Here we have 10 crystals of space group P3m1, and for each of them the product of resistivity and mean free path, basal-plane Drude plasma energy and longitudinal speed of sound as calculated with PBEsol. The calculations were run in VASP.

| crystal | resistivity × mean free path (×10⁻¹⁶ Ω m²) | basal-plane Drude plasma energy (eV) | longitudinal speed of sound (km/s) |
|---|---|---|---|
| CoNiPd | 5.9 | 6.8 | 5.8 |
| CuAgRu | 6.8 | 6.8 | 5.0 |
| AuPdSnSb | 11.6 | 6.9 | 3.7 |
| InCu2Au | 11.7 | 6.4 | 3.6 |
| In2Cu2Au | 11.8 | 7.4 | 3.8 |
| TaWMoP3 | 12.7 | 4.2 | 6.3 |
| TaV2CN2 | 13.2 | 4.2 | 8.1 |
| TaSiC2 | 13.5 | 3.8 | 6.6 |
| Ta2VMoC2 | 13.5 | 4.0 | 6.1 |
| HfNbCN | 24.9 | 2.8 | 6.9 |

There is an inverse tendency here: a higher basal-plane Drude plasma energy usually comes with a lower longitudinal speed of sound. In2Cu2Au does not fit this tendency: its basal-plane Drude plasma energy is higher than that of InCu2Au (7.4 eV against 6.4 eV), yet its longitudinal speed of sound is higher (3.8 km/s against 3.6 km/s).

Averaged over the 3 crystals that contain gold, the longitudinal speed of sound comes to 3.7 km/s. For the remaining crystals the mean is 6.4 km/s. Of all the crystals listed, TaV2CN2 has the highest longitudinal speed of sound (8.1 km/s) and InCu2Au the lowest (3.6 km/s).